Table of lattice parameter a and density for crystals with the fcc structure

Below are the lattice parameter a and density of 9 crystals with the fcc structure. Each value was computed with r2SCAN+D4 in VASP 6.6.1.

| crystal | a (Å) | density (g/cm³) |
|---|---|---|
| Be | 3.1543 | 1.9 |
| Ni | 3.4675 | 9.4 |
| Cu | 3.5652 | 9.3 |
| Ir | 3.8467 | 22.4 |
| Tc | 3.8508 | 11.3 |
| Al | 3.9734 | 2.9 |
| W | 4.0124 | 18.9 |
| Ti | 4.1082 | 4.6 |
| Cs | 7.8685 | 1.8 |

The table shows no clear relation between density and lattice parameter a. Of the crystals listed, Ir has the highest density, 22.4 g/cm³, and Cs has the lowest, 1.8 g/cm³.